Calculated Grüneisen parameter and Debye temperature of crystals that contain rhenium

The table holds Grüneisen parameter and Debye temperature for 10 crystals that contain rhenium. The values come from PBEsol calculations run in VASP 6.6.1. The mean atomic mass is not a calculated result. It follows from the formula.

| crystal | Grüneisen parameter at 300 K | mean atomic mass (u) | elastic Debye temperature (K) |
|---|---|---|---|
| TiRe (CsCl type) | 1.771 | 117.0 | 348.8 |
| Ti4Fe3Re (Im-3m) | 1.587 | 68.2 | 491.0 |
| ReSi (P2_13) | 1.825 | 107.1 | 396.7 |
| PtRe (Pmma) | 2.474 | 190.6 | 357.1 |
| Ti2FeRe (P4/mmm) | 1.601 | 84.4 | 437.0 |
| ReTeS (F-43m) | 0.866 | 115.3 | 269.7 |
| NaReO4 (I4_1/a) | 1.578 | 45.5 | 217.8 |
| ReB2 (P6_3/mmc) | 1.371 | 69.3 | 747.1 |
| OsRe (Pmma) | 2.181 | 188.2 | 463.2 |
| Ti4FeRe3 (Im-3m) | 1.670 | 100.7 | 399.3 |

Where the mean atomic mass is higher, the Grüneisen parameter is mostly larger too. ReTeS and Ti4Fe3Re do not fit. The mean atomic mass is higher for ReTeS (115.3 u against 68.2 u), while the Grüneisen parameter of ReTeS is smaller (0.866 against 1.587). Of all entries, PtRe has the largest Grüneisen parameter, at 2.474, and ReTeS the smallest, at 0.866.